Data set of minimum direct gaps for crystals that contain mercury

For 14 crystals that contain mercury, the table reports the minimum direct gaps. These are calculated values: GPAW was used with HSE06@PBE throughout. Before these calculations, all structures were relaxed with a different method, PBE+D3(BJ). The mean atomic mass depends only on the formula and is listed for reference, not as a calculated result.

```
crystal     structure  mean atomic mass (u)  minimum direct gap (eV)
HgIF            P-4m2                   115                     1.45
HgICl           P-4m2                   121                     1.67
HgIBr           P-4m2                   136                     1.77
HgPbS2            R3m                   118                     1.79
HgS            P3_221                   116                     1.98
Hg2GeO4          Fddd                    77                     2.07
CdHgI2Br2       P-4m2                   121                     2.13
HgO            P3_221                   108                     2.36
MgHgI4         P2_1/m                   122                     2.53
Hg6Si2O7         C2/m                    91                     2.55
MgHgBr4         P-4m2                    91                     3.10
CdHgBr2Cl2     P2_1/m                    91                     3.20
MgHgCl4         P-4m2                    61                     3.68
Cd2HgCl6         C2/m                    71                     4.02
```

Cd2HgCl6 has the largest minimum direct gap in this set, 4.02 eV, while HgIF has the smallest, 1.45 eV. As a general tendency, the minimum direct gap is smaller where the mean atomic mass is higher. MgHgI4 and HgIF go against this tendency. The mean atomic mass of MgHgI4 (122 u) is higher than that of HgIF (115 u), yet its minimum direct gap (2.53 eV) is larger than the minimum direct gap of HgIF (1.45 eV). The series HgIF 1.45 eV, HgICl 1.67 eV, HgIBr 1.77 eV replaces one element by the next heavier member of its group each time. The minimum direct gap increases at each step. Among the crystals, 4 contain chlorine. Their mean minimum direct gap is 3.14 eV, compared with 2.17 eV for the others.